The minimum direct gaps shown here were obtained from revTPSS calculations in VASP for 10 crystals of space group R3. The crystal structures used here had been relaxed beforehand with PBE. The mean atomic mass in the table was not a result of the calculations but followed directly from the formula of each crystal.

| crystal | mean atomic mass (u) | minimum direct gap (eV) |
|---|---|---|
| GaIn2BiO6 | 60.4 | 2.386 |
| LaFe2BiO6 | 55.6 | 1.143 |
| ScIn3O6 | 48.5 | 2.161 |
| ScFe2BiO6 | 46.2 | 1.196 |
| AlFe2BiO6 | 44.4 | 0.911 |
| ScGaIn2O6 | 44.0 | 2.297 |
| NaLiTaNbO6 | 40.0 | 3.284 |
| Mg2HfGeO6 | 39.6 | 3.892 |
| LiTaNbHO6 | 37.8 | 3.786 |
| Mg2TiGeO6 | 26.5 | 3.364 |

The minimum direct gap ranged from 0.911 eV for AlFe2BiO6 to 3.892 eV for Mg2HfGeO6. Crystals with a larger minimum direct gap tended to have a lower mean atomic mass. An exception to this was GaIn2BiO6: its minimum direct gap (2.386 eV) was larger than that of AlFe2BiO6 (0.911 eV), but its mean atomic mass (60.4 u) was higher than that of AlFe2BiO6 (44.4 u). Mg2HfGeO6 and Mg2TiGeO6 likewise went against the tendency. In our results Mg2HfGeO6 showed the larger minimum direct gap (3.892 eV versus 3.364 eV) together with a higher mean atomic mass (39.6 u versus 26.5 u). Splitting the table into the 3 crystals that contain iron and the rest gave a mean minimum direct gap of 1.083 eV for the first group and 3.024 eV for the second.